# Comparison of crystals that contain nitrogen by density of states near the Fermi level and mean nearest-neighbour distance

For 17 crystals that contain nitrogen, the density of states near the Fermi level and mean nearest-neighbour distance given below were calculated with PBE in VASP 6.6.1.

| crystal | structure | DOS within 0.2 eV of the Fermi level (states/eV per atom) | mean nearest-neighbour distance (Å) |
|---|---|---|---|
| CrMoN | P4/nmm | 0.560 | 2.028 |
| WMoN2 | P6_3/mmc | 0.361 | 2.179 |
| LaNiBN | P4/nmm | 0.454 | 1.896 |
| Hf2MoCN2 | P-3m1 | 0.395 | 2.244 |
| TiPtN2 | R-3m | 0.628 | 2.157 |
| TiTaNb2N4 | R3m | 0.454 | 2.176 |
| Nb3VN4 | P-6m2 | 0.147 | 2.186 |
| ZrHfWN3 | P3m1 | 0.440 | 2.225 |
| AlNiBN | P4/nmm | 0.188 | 1.681 |
| TiWN | R3m | 0.587 | 2.100 |
| Al2Ga2PN3 | Cm | 0.027 | 1.989 |
| ZrHf2N2 | R-3m | 0.370 | 2.269 |
| AlGa2SbN2 | I-4m2 | 0.326 | 2.131 |
| VWN2 | P4/mmm | 0.730 | 2.121 |
| Ge3N2 | R-3m | 0.299 | 2.199 |
| ZrPbBiN | P3m1 | 0.413 | 2.510 |
| Ba2Rh2N3F3 | Fmm2 | 0.424 | 2.250 |

No crystal in the table exceeds ZrPbBiN in mean nearest-neighbour distance, at 2.510 Å, and none falls below AlNiBN, at 1.681 Å. Knowing the density of states near the Fermi level of a crystal in this set says little about its mean nearest-neighbour distance.